# Calculated elastic constant C11, lattice parameter a and maximum zone-centre phonon frequency without LO shift of crystals of space group P3m1

The elastic constant C11, lattice parameter a and maximum zone-centre phonon frequency without LO shift of 7 crystals of space group P3m1 are shown below. They were computed with SevenNet at the SevenNet-l3i5+D3(BJ) level.

| crystal | C11 (GPa) | a (Å) | max. phonon at Γ, no LO shift (cm⁻¹) |
|---|---|---|---|
| Cd3HgTe2Se2 | 54 | 4.477 | 182.31 |
| In4Se3S | 64 | 4.007 | 263.42 |
| GaIn3Se3S | 65 | 3.933 | 269.71 |
| Ga4Se3S | 87 | 3.735 | 300.32 |
| LaAgSeO | 89 | 4.171 | 273.16 |
| Al4Se3S | 91 | 3.693 | 534.79 |
| Al4SbAs3 | 100 | 4.077 | 367.63 |

Crystals with a higher maximum zone-centre phonon frequency without LO shift mostly have a higher elastic constant C11 as well. Ga4Se3S goes against this tendency when set beside LaAgSeO. Its maximum zone-centre phonon frequency without LO shift is higher (300.32 cm⁻¹ against 273.16 cm⁻¹). Its elastic constant C11 is lower (87 GPa against 89 GPa). The elastic constant C11 of Al4SbAs3 is 100 GPa. This is the highest value in the table. The elastic constant C11 of Cd3HgTe2Se2 is the lowest, at 54 GPa. A similar maximum zone-centre phonon frequency without LO shift does not mean a similar elastic constant C11. GaIn3Se3S and LaAgSeO have a maximum zone-centre phonon frequency without LO shift of 269.71 cm⁻¹ and 273.16 cm⁻¹, but an elastic constant C11 of 65 GPa and 89 GPa. In the series Al4Se3S 91 GPa, Ga4Se3S 87 GPa, In4Se3S 64 GPa, one element moves down its group. The elastic constant C11 falls at each step.